The table below lists the density, volume per atom and lattice parameter c of 7 crystals of space group C222_1 that contain carbon. I calculate all values with PBE in GPAW.

```
crystal    density (g/cm³)  volume per atom (Å³)  c (Å)
SiCO4                 2.73                 10.57  6.310
Si3GeSnC5             4.67                 11.93  4.561
Si2C                  3.02                 12.48  5.726
Si3GeC2               3.68                 13.61  4.787
GeSn3C2               6.23                 20.13  5.459
GePb3C2               8.59                 23.15  5.716
SnPb3C2               8.47                 24.97  5.871
```

Of all the crystals here, SiCO4 comes out with the largest lattice parameter c (6.310 Å), while Si3GeSnC5 has the smallest (4.561 Å). The lattice parameter c tells you little about the density here. The two show no clear link in this table.

Keep in mind that PBE tends to give slightly larger volumes than measurements do, and therefore slightly low densities.